The table below lists the change in volume per atom and distance to the site's neighbours of 9 point defects in crystals that contain lanthanum, all calculated with PET-OMAD-S in UPET 0.3.1.

| crystal | crystal structure | defect | change in volume (%) | mean distance to neighbours (Å) |
|---|---|---|---|---|
| La8Pt5Ir | I-4 | 6.25% Hf | -1.407 | 2.711 |
| LaNi2SiSn | I4mm | In-doped, cell of 25 atoms | 2.654 | 2.686 |
| La2Al3In | Pmm2 | 16.7% Zn | -0.448 | 2.687 |
| LiLaSnP2 | Pmmm | 25% Hf | -3.040 | 2.820 |
| LaB12 | Fm-3m | 2.08% N | -0.583 | 1.703 |
| LaAu | Cmcm | 12.5% Y, −0.5% biaxial strain in the (001) plane | -1.735 | 3.065 |
| LaSi | Cmcm | 12.5% Zr | -3.403 | 3.336 |
| LaTiO3 | Pnma | 4.17% F | 0.604 | 2.174 |
| LaZn | CsCl type | Cu-doped, cell of 32 atoms | -0.468 | 3.125 |

A smaller distance to the site's neighbours is usually found in the crystals with a larger change in volume per atom, although not in every case. Compare In-doped LaNi2SiSn with LaB12 with 2.08% N. Although In-doped LaNi2SiSn has a larger change in volume per atom (2.654 % versus -0.583 %), its distance to the site's neighbours is larger (2.686 Å versus 1.703 Å). Among these crystals, LaSi with 12.5% Zr has the smallest change in volume per atom, -3.403 %, while In-doped LaNi2SiSn has the largest change in volume per atom, 2.654 %.